**Maximum atomic spin moment and gap between filled and empty levels of point defects in crystals that contain indium**

This table holds calculated values of maximum atomic spin moment and gap between filled and empty levels for 11 point defects in crystals that contain indium. The calculations used PBEsol and were run in Quantum ESPRESSO 7.5.

| crystal | crystal structure | defect | max. spin moment of an atom (μB) | gap between filled and empty levels (eV) |
|---|---|---|---|---|
| YScIn2N4 | R3m | Ba-doped, cell of 32 atoms | 0.11 | 0.000 |
| AlGaInN3 | Imm2 | Cd-doped, cell of 30 atoms | 0.15 | 0.000 |
| YScInN3 | Cm | C-doped, cell of 24 atoms | 0.28 | 0.000 |
| Al4GaInP6 | C222 | P vacancy (next to 4 Al), cell of 23 atoms | 0.06 | 0.000 |
| AlGaIn2O6 | Cm | Zn-doped, cell of 30 atoms | 0.16 | 0.022 |
| AlGaIn2N4 | I-4 | Ga vacancy, cell of 31 atoms | 0.46 | 0.195 |
| ScInN2 | P3m1 | In vacancy, cell of 35 atoms | 0.51 | 0.109 |
| Al2Ga3InN6 | P3m1 | Mn-doped, cell of 36 atoms | 3.00 | 0.149 |
| Sr2In2O5 | Ima2 | 5% P | 0.32 | 0.201 |
| Al2GaInO6 | R3 | 16.7% N | 0.54 | 0.231 |
| AlGa2In2P5 | R3m | Ga vacancy (site 1 of 2), cell of 29 atoms | 0.13 | 0.000 |

Crystals that contain oxygen (3 in the table) reach a mean gap between filled and empty levels of 0.151 eV, compared with 0.057 eV for the rest. The maximum atomic spin moment and the gap between filled and empty levels tend to move together. Where the maximum atomic spin moment is larger, the gap between filled and empty levels is mostly larger too. Compare the In vacancy in ScInN2 and Sr2In2O5 with 5% P: the maximum atomic spin moment is 0.51 μB for the In vacancy in ScInN2 and 0.32 μB for Sr2In2O5 with 5% P, while the gap between filled and empty levels is 0.109 eV and 0.201 eV. Against the tendency, the gap between filled and empty levels of the In vacancy in ScInN2 is smaller.